### Crystals that contain hafnium: formation energies

I ran 8 crystals that contain hafnium through GPAW 26.7.0 at the PBEsol level. The table gives their formation energies. The mean atomic mass column comes straight from the formula, not from the calculations. These calculations do not show whether all of these crystals can be made. Some exist only on paper.

| crystal | structure | formation energy (eV/atom) | mean atomic mass (u) |
|---|---|---|---|
| Sr3HfTi2O9 | Cmmm | -3.27 | 45.41 |
| HfTi2WO8 | Pm | -2.84 | 48.84 |
| Zr3Hf2TiN6 | Cm | -1.91 | 63.55 |
| HfTi2VSe8 | P2/m | -0.94 | 79.74 |
| HfVSe4 | R-3m | -0.68 | 90.89 |
| ZrHfH4 | Fd-3m | -0.62 | 45.62 |
| ScHfGaAu | F-43m | -0.54 | 122.53 |
| Hf3Zn | Pmm2 | 0.02 | 150.21 |

- For formation energy, Hf3Zn is at the top with 0.02 eV/atom. Sr3HfTi2O9 is at the bottom with -3.27 eV/atom.
- If you sort by formation energy, the mean atomic mass mostly rises along with it. A higher formation energy tends to mean a higher mean atomic mass.
- ZrHfH4 and Zr3Hf2TiN6 go against this. ZrHfH4 has the higher formation energy of the two (-0.62 eV/atom against -1.91 eV/atom), but its mean atomic mass is lower: 45.62 u against 63.55 u.
- The 4 crystals that contain titanium have a mean formation energy of -2.24 eV/atom. The others average -0.46 eV/atom.